Crystals of space group P3m1: volume per atom and density

Calculations with PBE in GPAW 26.7.0 gave volume per atom and density for 11 crystals of space group P3m1. The results are listed below. Unlike the other values, the mean atomic mass is fixed by the formula.

| crystal | volume per atom (Å³) | density (g/cm³) | mean atomic mass (u) |
|---|---|---|---|
| Au7Pd3Sn2Bi3 | 22.6 | 12.54 | 170.83 |
| NiCu2AuSn4 | 19.7 | 9.01 | 107.20 |
| ZrTaN2 | 14.2 | 8.78 | 75.05 |
| TiMoN | 12.3 | 7.10 | 52.61 |
| Ge2SnPb3 | 35.2 | 6.95 | 147.59 |
| Pb4Te3Se | 42.1 | 6.36 | 161.32 |
| Cd5HgTe3S3 | 30.9 | 5.56 | 103.47 |
| In3As2P | 28.3 | 5.13 | 87.55 |
| NaPTeSe | 32.3 | 3.35 | 65.13 |
| Sc3Al2BN6 | 11.9 | 3.30 | 23.64 |
| ZnSiP2 | 19.6 | 3.29 | 38.85 |

Where the mean atomic mass is higher, the density is mostly higher too. Compare Pb4Te3Se and ZrTaN2. For Pb4Te3Se, the mean atomic mass is 161.32 u, for ZrTaN2 it is 75.05 u. So the mean atomic mass of Pb4Te3Se is higher. But the density of Pb4Te3Se, 6.36 g/cm³, is lower than that of ZrTaN2, 8.78 g/cm³. The atoms of Pb4Te3Se are heavier than those of ZrTaN2. Yet Pb4Te3Se is less dense. The reason is volume. The volume per atom is 42.1 Å³ for Pb4Te3Se and 14.2 Å³ for ZrTaN2. Density equals mean atomic mass divided by volume per atom. Split the table by whether the crystals contain tin. The 3 that do have a mean density of 9.50 g/cm³. The others have a mean of 5.36 g/cm³. Volumes from PBE are usually slightly too large. So the densities are slightly too low. Limitation: the calculations do not establish that each crystal can be made. Some are purely hypothetical.